Computed volume per atom and maximum zone-centre phonon frequency without LO shift across crystals that contain oxygen

Here you will find 11 crystals that contain oxygen together with their volume per atom and maximum zone-centre phonon frequency without LO shift. Every value comes from a MACE-MPA-0 calculation run in MACE 0.3.16.

| crystal | structure | volume per atom (Å³) | max. phonon at Γ, no LO shift (cm⁻¹) |
|---|---|---|---|
| Y2MgGeO6 | P4/mmm | 11.138 | 805 |
| HfTiPb2O6 | I4mm | 13.752 | 769 |
| La2TiCuO6 | Fm-3m | 12.266 | 750 |
| BaLaTiAlO6 | F-43m | 12.061 | 736 |
| Eu2TiSnO6 | P4/mmm | 13.053 | 730 |
| BaZr3Pb2O9 | Amm2 | 15.309 | 719 |
| Sc2WN2O2 | P-6m2 | 12.468 | 598 |
| SrLaGaO4 | I4mm | 13.618 | 597 |
| MgZnO2 | R3m | 12.296 | 516 |
| CsAlSO | Pmm2 | 22.942 | 503 |
| Zn2Cu3O5 | R-3m | 9.878 | 425 |

The largest volume per atom in this set belongs to CsAlSO (22.942 Å³). The smallest belongs to Zn2Cu3O5 (9.878 Å³). The maximum zone-centre phonon frequency without LO shift does not follow the volume per atom in any obvious pattern within this set.

Whether every crystal here can be made is beyond what these calculations show. Some exist only as computed structures.